Maximum zone-centre phonon frequency without LO shift, bulk modulus and shear modulus for a set of crystals of two elements

Each row gives one of 19 crystals of two elements. The columns hold the maximum zone-centre phonon frequency without LO shift, bulk modulus and shear modulus, as calculated with GFN1-xTB in tblite.

| crystal | structure | max. phonon at Γ, no LO shift (cm⁻¹) | bulk modulus (GPa) | shear modulus (GPa) |
|---|---|---|---|---|
| TaRu11 | R32 | 212.11 | 229.22 | 150.85 |
| Ru11W | R32 | 206.63 | 219.80 | 143.78 |
| TaW7 | Cmmm | 257.97 | 281.26 | 138.97 |
| TaW6 | Fmmm | 255.40 | 282.70 | 138.67 |
| NbW6 | Fmmm | 280.71 | 280.71 | 134.28 |
| Ir7Sb | Fm-3m | 220.70 | 216.66 | 131.01 |
| GeC | R-3m | 941.13 | 146.23 | 93.36 |
| BN | R3m | 1254.85 | 125.65 | 78.82 |
| CoSi | P2_13 | 409.68 | 194.93 | 74.44 |
| Ge7C5 | R3 | 851.51 | 121.47 | 73.20 |
| V2C | Fd-3m | 502.18 | 126.26 | 42.78 |
| Si7Sn | Amm2 | 459.34 | 80.01 | 39.51 |
| Si5Sn | Amm2 | 482.86 | 78.89 | 33.95 |
| Nb5S4 | I4/m | 219.63 | 63.16 | 31.58 |
| Si5Sn3 | C2/c | 504.54 | 76.35 | 30.26 |
| Si5Sn3 | P-43m | 436.25 | 72.66 | 25.67 |
| Ge7Sn5 | P3 | 247.89 | 65.25 | 24.57 |
| Ge7Sn5 | R3 | 259.01 | 66.97 | 23.28 |
| Ge5Sn7 | Pmm2 | 230.72 | 64.14 | 18.96 |

The highest shear modulus here is 150.85 GPa, for TaRu11. The lowest is 18.96 GPa, for Ge5Sn7. Sorting by shear modulus roughly sorts by bulk modulus in the same direction. The match is not exact.

Compare TaRu11 with TaW6. The shear modulus of TaRu11 is higher, at 150.85 GPa versus 138.67 GPa. Its bulk modulus, at 229.22 GPa versus 282.70 GPa, is lower all the same. One more exception comes from Nb5S4 and Ge7Sn5 (R3). Although the shear modulus of Nb5S4 is higher at 31.58 GPa, compared with 23.28 GPa for Ge7Sn5 (R3), the bulk modulus of Nb5S4 is lower at 63.16 GPa, compared with 66.97 GPa for Ge7Sn5 (R3). The mean shear modulus is 138.93 GPa for the 4 crystals that contain tungsten. It is 58.15 GPa for the remaining ones.